**The effective hole mass and band gap of crystals that contain bismuth**

The table below holds 8 crystals that contain bismuth. Its columns give the effective hole mass and band gap. The values come from calculations with PBE+D3 in SIESTA 5.4.2.

<table>
<tr><th>crystal</th><th>structure</th><th>hole mass (mₑ)</th><th>band gap (eV)</th></tr>
<tr><td>BiSb3Te2Se4</td><td>Pm</td><td>0.1</td><td>0.3</td></tr>
<tr><td>Bi2IBr</td><td>Cm</td><td>0.5</td><td>0.3</td></tr>
<tr><td>BiSBr</td><td>Pnma</td><td>1.0</td><td>1.7</td></tr>
<tr><td>GaBiO3</td><td>R-3c</td><td>1.0</td><td>2.4</td></tr>
<tr><td>Ag3BiO3</td><td>R3c</td><td>1.2</td><td>1.5</td></tr>
<tr><td>In2Ag3BiO6</td><td>C2/m</td><td>1.7</td><td>1.7</td></tr>
<tr><td>KBiO2</td><td>R-3m</td><td>2.2</td><td>0.9</td></tr>
<tr><td>LiBiO3</td><td>R-3</td><td>3.3</td><td>0.8</td></tr>
</table>

The effective hole mass is largest for LiBiO3 (3.3 mₑ). It is smallest for BiSb3Te2Se4 (0.1 mₑ). Compare the effective hole mass with the band gap. No clear pattern connects the two in this table. The mean effective hole mass is 1.9 mₑ for the 5 crystals that contain oxygen. It is 0.5 mₑ for the others.